Here we compare 8 films with (10-10) faces by their density of states near the Fermi level, work function and surface energy. The values are not measured but calculated, with PBEsol in GPAW.

| crystal | crystal structure | film | DOS within 0.2 eV of the Fermi level (states/eV per atom) | work function (eV) | surface energy (J/m²) |
|---|---|---|---|---|---|
| Fe2Si(10-10) | P-3m1 | 10.1 Å | 0.77 | 4.7 | 2.595 |
| Cu5Pt(10-10) | P-3m1 | 9.1 Å | 0.39 | 4.8 | 1.832 |
| TiNbC2(10-10) | R-3m | 4.5 Å | 0.72 | 4.2 | 4.291 |
| Al(10-10) | hcp | 4.9 Å | 0.49 | 4.2 | 0.889 |
| MoP(10-10) | NiAs type | 11.1 Å | 0.53 | 4.8 | 1.700 |
| Cu(10-10) | hcp | 13.1 Å | 0.36 | 4.8 | 1.713 |
| ZrTi2N3(10-10) | P-3m1 | 8.0 Å | 0.54 | 4.0 | 2.937 |
| Pd2Ge(10-10) | P-62m | 17.3 Å | 0.26 | 4.8 | 1.544 |

By and large, surface energy and density of states near the Fermi level rise together in this table, with a higher surface energy usually meaning a higher density of states near the Fermi level. Not every pair fits, however. For Cu5Pt(10-10) and MoP(10-10) the surface energy is 1.832 J/m² and 1.700 J/m², and the density of states near the Fermi level is 0.39 states/eV per atom and 0.53 states/eV per atom, so the higher surface energy here goes with the lower density of states near the Fermi level. Cu(10-10) and Al(10-10) also run against the tendency. Although the surface energy of Cu(10-10) is higher (1.713 J/m², compared with 0.889 J/m² for Al(10-10)), its density of states near the Fermi level is lower, at 0.36 states/eV per atom as opposed to 0.49 states/eV per atom. The density of states near the Fermi level ranges from 0.26 states/eV per atom for Pd2Ge(10-10) to 0.77 states/eV per atom for Fe2Si(10-10).